Density of states near the Fermi level and maximum atomic spin moment across crystals that contain zinc

We run LDA calculations in VASP on 10 crystals that contain zinc and collect their density of states near the Fermi level and maximum atomic spin moment in the table below. We don't relax the structures in these runs. That step uses PBEsol, a different method, and happens first. Unlike the other columns, the mean atomic mass follows from the formula rather than from the calculations.

```
crystal             DOS within 0.2 eV of the Fermi level (states/eV per atom)  mean atomic mass (u)  max. spin moment of an atom (μB)
ZnCoO2 (R-3m)                                                            0.66                 39.08                              2.51
Mn2ZnS3 (Immm)                                                           0.60                 45.24                              3.63
MnZnSeS (R3m)                                                            0.60                 57.84                              3.97
Zn3CrAs2Cl2 (Cmm2)                                                       0.25                 58.61                              3.54
Mn3Zn4Ni (Cmmm)                                                          0.75                 60.63                              2.71
Mn3Zn4Cu (Cmmm)                                                          0.73                 61.23                              2.63
Mn3Zn4Ag (Cmmm)                                                          0.73                 66.78                              2.73
Mn3Zn4Pt (Cmmm)                                                          0.69                 77.68                              2.88
Mn3Zn4Au (Cmmm)                                                          0.68                 77.91                              2.73
ZnCrTe2 (R-3m)                                                           0.46                 93.14                              3.11
```

MnZnSeS has the largest maximum atomic spin moment in the table, 3.97 μB, and ZnCoO2 has the smallest, 2.51 μB. Maximum atomic spin moment and density of states near the Fermi level tend to pull in opposite directions here: a larger maximum atomic spin moment usually comes with a lower density of states near the Fermi level. Mn3Zn4Ag breaks this: its maximum atomic spin moment is 2.73 μB against 2.51 μB for ZnCoO2, so it has the larger maximum atomic spin moment, yet its density of states near the Fermi level of 0.73 states/eV per atom is higher than the 0.66 states/eV per atom of ZnCoO2.